### A data brief on crystals that contain molybdenum: volume per atom and elastic constant C44

Listed here are 12 crystals that contain molybdenum together with their volume per atom and elastic constant C44. The values come from MACE-MPA-0 calculations run in MACE.

```
crystal	volume per atom (Å³)	C44 (GPa)
CrMo2N3 (P-3m1)	9.51	191
W2MoN3 (P-6m2)	9.88	190
WMoN2 (P-3m1)	9.96	211
TaMoN2 (P-6)	10.94	85
Nb2Co8CuMo (P-4m2)	12.29	87
Co2RuMo (P4/mmm)	12.55	161
MoTe2O9 (P-3m1)	14.04	160
MoTeO6 (P4mm)	14.22	57
CoCuMo6 (Pm-3)	14.93	70
Al5Mo3 (P4/mmm)	15.10	71
TaMo2 (I4/mmm)	16.37	88
NbMo3 (Pm-3n)	16.99	10
```

In most cases, a crystal whose volume per atom is larger has a lower elastic constant C44. For MoTe2O9 and TaMoN2, the relation is reversed. The volume per atom of MoTe2O9 is larger (14.04 Å³ against 10.94 Å³), but its elastic constant C44 is higher (160 GPa against 85 GPa). The mean elastic constant C44 is 169 GPa among the 4 crystals that contain nitrogen and 88 GPa among those that do not.